Using UPET 0.3.1 with PET-OMat-S, longitudinal speed of sound, maximum zone-centre phonon frequency without LO shift, mean nearest-neighbour distance and elastic constant C13 were computed for 11 crystals of space group R3m, and these values make up the table below.

```
crystal       longitudinal speed of sound (km/s)  max. phonon at Γ, no LO shift (cm⁻¹)  mean nearest-neighbour distance (Å)  C13 (GPa)
Ti4MoCN4                                     8.8                                   657                                 2.12        185
TaWMoC2                                      5.8                                   637                                 2.15        212
Mg5Se4S                                      4.7                                   363                                 2.55         31
Al3Ga4Sb7                                    4.2                                   316                                 2.69         23
In8SbAs2P5                                   4.1                                   306                                 2.61         29
AlIn3SbAs3                                   4.0                                   300                                 2.66         26
CoNi2Pd                                      5.5                                   279                                 2.50        102
MgZn4Te2Se3                                  3.9                                   274                                 2.53         28
Zn2Hg6Te6SeS                                 2.8                                   243                                 2.65         22
Mn2NiAgSb2                                   4.0                                   226                                 2.59         63
In5Sb3As2                                    3.5                                   199                                 2.77         21
```

Next, set mean nearest-neighbour distance against elastic constant C13. On the whole, the crystals with a larger mean nearest-neighbour distance are those with a lower elastic constant C13. Against the tendency, Mn2NiAgSb2 combines a larger mean nearest-neighbour distance than MgZn4Te2Se3 (2.59 Å against 2.53 Å) with an elastic constant C13 that is higher (63 GPa against 28 GPa). Averaged over the 5 crystals that contain antimony, the elastic constant C13 comes to 32 GPa, compared with 97 GPa for the rest.